Here 14 films with (110) faces are set out with their surface energy and minimum direct gap. None of these figures is measured: each was computed with PBE in Quantum ESPRESSO.

| crystal | crystal structure | film | surface energy (J/m²) | minimum direct gap (eV) |
|---|---|---|---|---|
| Cs2GeF6(110) | Fm-3m | 13.0 Å | 0.1 | 5.80 |
| CsI(110) | CsCl type | 13.2 Å | 0.1 | 3.34 |
| TiO2(110) | I4_1/amd | 5.4 Å | 0.9 | 2.84 |
| ZnBeO2(110) | I-42d | 9.1 Å | 1.0 | 2.78 |
| AlCuS2(110) | I-42d | 3.8 Å | 0.4 | 2.76 |
| CsH(110) | CsCl type | 5.4 Å | 0.1 | 2.63 |
| BeSiN2(110) | I-42d | 10.1 Å | 2.4 | 2.62 |
| MgSiN2(110) | I-42d | 8.2 Å | 2.0 | 2.59 |
| Li3PSe2S2(110) | Fmm2 | 14.4 Å | 0.3 | 2.15 |
| CaSe(110) | rock salt | 8.4 Å | 0.8 | 2.11 |
| GeO2(110) | rutile | 6.3 Å | 0.6 | 1.75 |
| BaO(110) | rock salt | 11.9 Å | 0.7 | 1.74 |
| CsAu(110) | CsCl type | 12.4 Å | 0.1 | 1.49 |
| MgHfN2(110) | I-42d | 3.4 Å | 1.6 | 1.20 |

No clear tendency links the surface energies to the minimum direct gaps of these crystals. The largest minimum direct gap in the table belongs to Cs2GeF6(110), at 5.80 eV, and the smallest to MgHfN2(110), at 1.20 eV.